Listed below are the formation energy, band gap and mean nearest-neighbour distance of 15 crystals of space group P-43m, as calculated with PBE in VASP.

```
crystal    formation energy (eV/atom)  band gap (eV)  mean nearest-neighbour distance (Å)
Fe4C                            0.492           0.00                                1.790
GaSb3N4                         0.704           0.00                                2.137
Fe4P                            0.523           0.00                                2.099
CaMg7Sn4                       −0.237           0.00                                2.970
In7Ag4Sn                       −0.024           0.00                                2.911
Sn3C5                           1.156           0.00                                1.861
BaNaGa3P4                      −0.121           0.00                                2.587
Zn4TeO3                        −0.937           0.00                                2.140
SiGe7                           0.014           0.00                                2.459
Cd3HgTe4                       −0.382           0.18                                2.868
Y3AlN4                         −1.306           0.70                                2.094
VCu3Se4                        −0.495           0.81                                2.387
NbAg3Se4                       −0.450           1.38                                2.548
Ga3AlN4                        −0.692           2.15                                1.931
Li3SbO4                        −1.458           3.31                                2.028
```

Crystals with a larger band gap tend to have a lower formation energy. Counter to the trend, Cd3HgTe4 shows a formation energy of −0.382 eV/atom, which is higher than the −0.937 eV/atom found for Zn4TeO3, even though Cd3HgTe4 has the larger band gap (0.18 eV against 0.00 eV). The highest formation energy in the table is found for Sn3C5 (1.156 eV/atom), and the lowest formation energy for Li3SbO4 (−1.458 eV/atom). When the table is divided into the 3 crystals that contain tin and the others, mean formation energies of 0.298 eV/atom and −0.342 eV/atom are found, respectively.